Using UPET with PET-OMAD-S, we obtained the linear thermal expansion coefficient at 300 K and Poisson's ratio of 9 crystals of three elements, listed in the table below.

```
crystal	structure	linear thermal expansion at 300 K (×10⁻⁶/K)	Poisson's ratio
Zn2CdS3	I-4m2	6	0.3290
LuZr2B6	R-3m	11	0.1668
Al2CoRu	P4/mmm	9	0.2509
CaAl2Si2	P-3m1	8	0.2504
Al8Ru3Os	Immm	9	0.2339
TaW2N3	R32	6	0.3051
NiRu2Mo	P-6m2	8	0.3276
LiGa2Pt	Heusler	16	0.4082
CsYS2	R-3m	10	0.2515
```

Across the table, the Poisson's ratio and the linear thermal expansion coefficient at 300 K vary without a clear connection.